On the maximum atomic spin moment and maximum gap near the Fermi level of point defects in crystals that contain oxygen

Using the unnamed code with HSE03, we computed maximum atomic spin moment and maximum gap near the Fermi level for 9 point defects in crystals that contain oxygen. The values follow. All crystal structures had been relaxed with r2SCAN before these calculations.

| crystal | crystal structure | defect | max. spin moment of an atom (μB) | max. gap near the Fermi level (eV) |
|---|---|---|---|---|
| Na2LiRh3O6 | C2/m | Rh-on-Na antisite, cell of 36 atoms | 1.5 | 1.8 |
| Ba2LaTaO6 | R-3 | Ta interstitial, cell of 31 atoms | 0.2 | 2.5 |
| Zr3Hf3N4O6 | Cm | 11.1% V | 0.8 | 2.6 |
| Mg3AlGaO6 | R3m | Ga vacancy, cell of 43 atoms | 0.7 | 3.0 |
| Sc2AlGaO6 | R3 | Al vacancy, cell of 39 atoms | 0.6 | 4.0 |
| ZrTiO4 | C2/m | Nb-doped, cell of 36 atoms | 0.4 | 4.1 |
| Ba2ZrSnO6 | Fm-3m | Nb-doped, cell of 40 atoms | 0.4 | 4.1 |
| CaZnC2O6 | R-3 | B-doped, cell of 40 atoms | 0.2 | 5.1 |
| CsBe2BO3F2 | R32 | Cl-doped, cell of 36 atoms | 0.1 | 6.5 |

Values of maximum gap near the Fermi level run from 1.8 eV (the Rh-on-Na antisite in Na2LiRh3O6) up to 6.5 eV (Cl-doped CsBe2BO3F2). A larger maximum gap near the Fermi level mostly goes with a smaller maximum atomic spin moment. An exception: the Al vacancy in Sc2AlGaO6 has the larger maximum gap near the Fermi level (4.0 eV against 2.5 eV for the Ta interstitial in Ba2LaTaO6) but a larger maximum atomic spin moment (0.6 μB against 0.2 μB).